The table below lists the density of states near the Fermi level, volume per atom and density of 9 crystals that contain tin, all calculated with MS2 in VASP.

```
crystal    structure  DOS within 0.2 eV of the Fermi level (states/eV per atom)  volume per atom (Å³)  density (g/cm³)
V3Sn           Pm-3n                                                       1.27                14.939            7.546
InPd6Sn        Fm-3m                                                       0.61                15.666           11.555
Ag2AuSn3        Fmm2                                                       0.34                21.040           10.113
Mg3Sn     Cu3Au type                                                       0.39                22.086            3.602
PtSn2       fluorite                                                       0.33                22.131           10.817
CdSnSe2       P4/mmm                                                       0.19                24.457            6.604
Si3Sn4C         P3m1                                                       0.27                24.521            4.834
GeSn2       fluorite                                                       0.40                26.684            6.431
Ge5Sn2Pb        P3m1                                                       0.24                27.662            6.061
```

The density of states near the Fermi level is highest for V3Sn (1.27 states/eV per atom) and lowest for CdSnSe2 (0.19 states/eV per atom). There is a general tendency in the table for a larger volume per atom to go with a lower density of states near the Fermi level, although it does not hold for every pair. Compare GeSn2 and PtSn2. Although GeSn2 has the larger volume per atom (26.684 Å³, with 22.131 Å³ for PtSn2), its density of states near the Fermi level is higher, at 0.40 states/eV per atom against 0.33 states/eV per atom.